Density and volume per atom of crystals of two elements

Here you find calculated density and volume per atom for 9 crystals of two elements. The method is PBE, and the program is VASP. The column with mean atomic mass is not a result of the calculations. It follows directly from the formula.

| crystal | structure | density (g/cm³) | mean atomic mass (u) | volume per atom (Å³) |
|---|---|---|---|---|
| Ti4C3 | P4/mmm | 3.34 | 33 | 16.2 |
| AuAs3 | I4/mmm | 8.91 | 105 | 19.7 |
| ZnSe | NiAs type | 6.12 | 72 | 19.6 |
| PtSe | wurtzite | 10.02 | 137 | 22.7 |
| NaRu | zinc blende | 3.56 | 62 | 28.9 |
| LuBe3 | Cu3Au type | 5.94 | 51 | 14.1 |
| CaSc | P4/mmm | 2.21 | 43 | 31.9 |
| Co8Si15 | R3m | 4.86 | 39 | 13.3 |
| Cd2Te3 | P-3m1 | 6.77 | 122 | 29.8 |

Compare the density and mean atomic mass columns. Mostly, where the density is higher, the mean atomic mass is higher too. The trend is not strict. For Ti4C3 the density is 3.34 g/cm³, for CaSc it is 2.21 g/cm³. So Ti4C3 has the higher density. But the mean atomic mass of Ti4C3 (33 u) is lower than that of CaSc (43 u).

Density is the mean atomic mass over the volume per atom. For CaSc the volume per atom is 31.9 Å³. For Ti4C3 it is 16.2 Å³. The extra room makes CaSc less dense, although its atoms are heavier. The density is highest for PtSe (10.02 g/cm³) and lowest for CaSc (2.21 g/cm³).